Each row of the table is one of 11 crystals of space group Cmc2_1. The columns give Poisson's ratio, shear modulus and density, calculated with PBEsol and the program GPAW.

| crystal | Poisson's ratio | shear modulus (GPa) | density (g/cm³) |
|---|---|---|---|
| Si3Ge2C | 0.22 | 76.8 | 3.98 |
| AlGa2As3 | 0.26 | 39.9 | 4.71 |
| Si2As2O | 0.15 | 29.9 | 3.73 |
| Ag2SiTe3 | 0.36 | 15.9 | 5.93 |
| Ag2GeTe3 | 0.36 | 14.8 | 6.16 |
| CdHg2Se3 | 0.38 | 14.0 | 7.23 |
| Ag2SnTe3 | 0.37 | 13.1 | 6.16 |
| RbNaS3 | 0.27 | 9.6 | 2.52 |
| MnTe | 0.40 | 9.1 | 5.24 |
| Cs2Te3 | 0.25 | 8.9 | 5.09 |
| Cs2Se3 | 0.26 | 7.3 | 4.67 |

The Poisson's ratio and the density go roughly hand in hand here. A higher Poisson's ratio generally comes with a higher density. An example against the trend is RbNaS3 compared with Cs2Te3. With 0.27 against 0.25, RbNaS3 has the higher Poisson's ratio. Its density, however, is lower: 2.52 g/cm³ against 5.09 g/cm³. Split the table into two groups. The 3 crystals that contain silver have a mean density of 6.08 g/cm³. The others have a mean of 4.65 g/cm³. Look at the column for the density. Its largest entry, 7.23 g/cm³, is that of CdHg2Se3. Its smallest entry, 2.52 g/cm³, is that of RbNaS3.